**Calculated band gaps for crystals of space group Pm that contain arsenic**

The table lists the band gaps of 13 crystals of space group Pm that contain arsenic, calculated with WC in GPAW. Before these calculations, the structures were relaxed with a different method, r2SCAN. The mean atomic mass in the table is not a calculated result but follows directly from the formula.

| crystal | mean atomic mass (u) | band gap (eV) |
|---|---|---|
| Al2GaIn2Sb3As2 | 86.8 | 0.00 |
| In8As5P3 | 86.6 | 0.00 |
| In6SbAs5 | 98.8 | 0.00 |
| TaNb2AsO10 | 43.0 | 1.50 |
| Al5InAs6 | 58.3 | 1.20 |
| In6SbAsP4 | 84.1 | 0.00 |
| AlGa4In3As8 | 78.1 | 0.00 |
| Al5InSb2As4 | 66.1 | 0.53 |
| AlIn2As3 | 80.2 | 0.17 |
| Al3GaSb2As2 | 68.0 | 0.30 |
| Ga2In2AsP3 | 67.1 | 0.21 |
| Ga2In2AsN3 | 60.8 | 0.00 |
| GaAl3As4 | 56.3 | 1.11 |

As a tendency, the band gap decreases as the mean atomic mass increases, so crystals with a higher mean atomic mass mostly show a smaller band gap. Compared with Ga2In2AsN3, AlIn2As3 has a higher mean atomic mass (80.2 u against 60.8 u) but a larger band gap (0.17 eV against 0.00 eV), which runs against the trend. Taking the 10 crystals that contain indium separately, their mean band gap is 0.21 eV, compared with 0.97 eV for the remaining crystals.